The table lists the surface energy and mean nearest-neighbour distance of 13 films that contain tantalum, calculated with PET-OMat-S in UPET.

\begin{tabular}{lrrrr}
\hline
crystal & crystal structure & film & surface energy (J/m²) & mean nearest-neighbour distance (Å) \\
\hline
Ta2W2Mo(010) & Cm & 4.5 Å & 2.72 & 2.58 \\
Ta2GaC(10-10) & P6\_3/mmc & 5.4 Å & 2.48 & 2.28 \\
TaP(11-20) & WC type & 8.2 Å & 2.35 & 2.50 \\
TiTaNbMo3(010) & Cmm2 & 6.8 Å & 2.30 & 2.71 \\
TaW2Si6(100) & C2/m & 15.8 Å & 2.13 & 2.60 \\
TaN(10-10) & P-62m & 12.0 Å & 2.12 & 2.09 \\
TaC(110) & zinc blende & 10.2 Å & 2.02 & 2.05 \\
TaWN2(11-20) & P-6m2 & 5.8 Å & 1.96 & 2.09 \\
Hf2Ta3(001) & C2/m & 8.7 Å & 1.93 & 2.76 \\
TiTa(010) & Cmmm & 13.7 Å & 1.81 & 2.76 \\
TaAl(11-20) & R-3m & 8.8 Å & 1.78 & 2.76 \\
TaAs(110) & I4\_1md & 4.9 Å & 1.50 & 2.64 \\
HfTaNbC3(010) & Imm2 & 6.7 Å & 1.40 & 2.21 \\
\hline
\end{tabular}

The surface energy shows no systematic dependence on the mean nearest-neighbour distance among these crystals. With 2.72 J/m², Ta2W2Mo(010) shows the highest surface energy of the crystals listed, whereas HfTaNbC3(010) shows the lowest surface energy, 1.40 J/m². For Ta2W2Mo(010) and TaW2Si6(100), the mean nearest-neighbour distance is almost the same (2.58 Å versus 2.60 Å), whereas the surface energy differs distinctly (2.72 J/m² versus 2.13 J/m²).